For 15 crystals of four elements we calculated the mean nearest-neighbour distance and density of states near the Fermi level with PBE+D3(BJ) in the unnamed code, and the results are in the table below.

<table>
<tr><th>crystal</th><th>structure</th><th>mean nearest-neighbour distance (Å)</th><th>DOS within 0.2 eV of the Fermi level (states/eV per atom)</th></tr>
<tr><td>CaHgH3F</td><td>Amm2</td><td>2.015</td><td>0.147</td></tr>
<tr><td>K2SiPbO4</td><td>Pmmm</td><td>2.115</td><td>0.256</td></tr>
<tr><td>Ag2SiPbO4</td><td>Pmmm</td><td>2.135</td><td>0.204</td></tr>
<tr><td>LiGaSeS</td><td>P3m1</td><td>2.396</td><td>0.189</td></tr>
<tr><td>ReMoSeS3</td><td>P3m1</td><td>2.417</td><td>0.411</td></tr>
<tr><td>NbVSnS6</td><td>Cm</td><td>2.423</td><td>0.423</td></tr>
<tr><td>ReWSe2S2</td><td>P3m1</td><td>2.441</td><td>0.480</td></tr>
<tr><td>TaMoSeS3</td><td>P3m1</td><td>2.454</td><td>0.410</td></tr>
<tr><td>ScTaP2Cl2</td><td>P2/m</td><td>2.482</td><td>0.312</td></tr>
<tr><td>WSnSeS3</td><td>P3m1</td><td>2.525</td><td>0.279</td></tr>
<tr><td>TaSn2Se2S4</td><td>P3m1</td><td>2.573</td><td>0.260</td></tr>
<tr><td>TaNbTe2S2</td><td>P-6m2</td><td>2.639</td><td>1.091</td></tr>
<tr><td>TaBiSe2S2</td><td>P3m1</td><td>2.661</td><td>0.706</td></tr>
<tr><td>TaBiTe2Se2</td><td>P3m1</td><td>2.823</td><td>0.727</td></tr>
<tr><td>ScBi3Te2Se</td><td>R3m</td><td>2.971</td><td>0.527</td></tr>
</table>

On the whole, the density of states near the Fermi level and the mean nearest-neighbour distance go up together: a higher density of states near the Fermi level tends to come with a larger mean nearest-neighbour distance. NbVSnS6 and TaSn2Se2S4 go the other way. Although the density of states near the Fermi level of NbVSnS6 (0.423 states/eV per atom) is higher than that of TaSn2Se2S4 (0.260 states/eV per atom), the mean nearest-neighbour distance of NbVSnS6 (2.423 Å) is smaller than that of TaSn2Se2S4 (2.573 Å). If we split the table, the 3 crystals that contain tellurium average 0.782 states/eV per atom in density of states near the Fermi level, and the remaining ones 0.340 states/eV per atom. K2SiPbO4 and TaSn2Se2S4 have nearly the same density of states near the Fermi level (0.256 states/eV per atom and 0.260 states/eV per atom), but clearly different mean nearest-neighbour distances (2.115 Å and 2.573 Å).